Computed ionisation energy, minimum direct gap and electron affinity for a set of single layers

The table lists the ionisation energy, minimum direct gap and electron affinity of 16 single layers, calculated with r2SCAN+D4 in VASP 6.6.1. The geometries come from an earlier relaxation with r2SCAN+D3(BJ).

<table>
<tr><th>crystal</th><th>ionisation energy (eV)</th><th>minimum direct gap (eV)</th><th>electron affinity (eV)</th></tr>
<tr><td>In2S3</td><td>7.2</td><td>1.63</td><td>5.8</td></tr>
<tr><td>Sb2Se3</td><td>5.6</td><td>1.04</td><td>4.8</td></tr>
<tr><td>Bi2TeSe2</td><td>6.2</td><td>1.65</td><td>4.7</td></tr>
<tr><td>BiSbTeSe2</td><td>5.8</td><td>1.35</td><td>4.7</td></tr>
<tr><td>Sb4Te3Se3</td><td>5.2</td><td>1.05</td><td>4.5</td></tr>
<tr><td>HgI2</td><td>6.4</td><td>2.24</td><td>4.2</td></tr>
<tr><td>In2Te5</td><td>5.2</td><td>1.58</td><td>3.9</td></tr>
<tr><td>As</td><td>4.9</td><td>1.06</td><td>3.8</td></tr>
<tr><td>SbBr3</td><td>7.1</td><td>3.45</td><td>3.8</td></tr>
<tr><td>CdI2</td><td>6.6</td><td>3.12</td><td>3.7</td></tr>
<tr><td>CdCl2</td><td>8.4</td><td>4.70</td><td>3.7</td></tr>
<tr><td>Cd3Br4Cl2</td><td>7.7</td><td>4.16</td><td>3.6</td></tr>
<tr><td>GaSe</td><td>6.1</td><td>2.66</td><td>3.5</td></tr>
<tr><td>InSbS</td><td>5.5</td><td>2.17</td><td>3.4</td></tr>
<tr><td>AlClO</td><td>8.2</td><td>7.23</td><td>1.3</td></tr>
<tr><td>LiHO</td><td>5.4</td><td>4.72</td><td>0.7</td></tr>
</table>

Crystals with a larger electron affinity tend to have a smaller minimum direct gap. In2S3 and Sb4Te3Se3 depart from this. In2S3 has the larger electron affinity (5.8 eV against 4.5 eV), yet its minimum direct gap is larger (1.63 eV against 1.05 eV). The same holds for Bi2TeSe2 relative to As. At 4.7 eV, its electron affinity is larger than the 3.8 eV of As, yet its minimum direct gap, 1.65 eV, is larger than the 1.06 eV of As. The largest minimum direct gap in the table belongs to AlClO (7.23 eV), the smallest to Sb2Se3 (1.04 eV). The 3 crystals that contain chlorine have a mean minimum direct gap of 5.36 eV, against 2.13 eV for the others.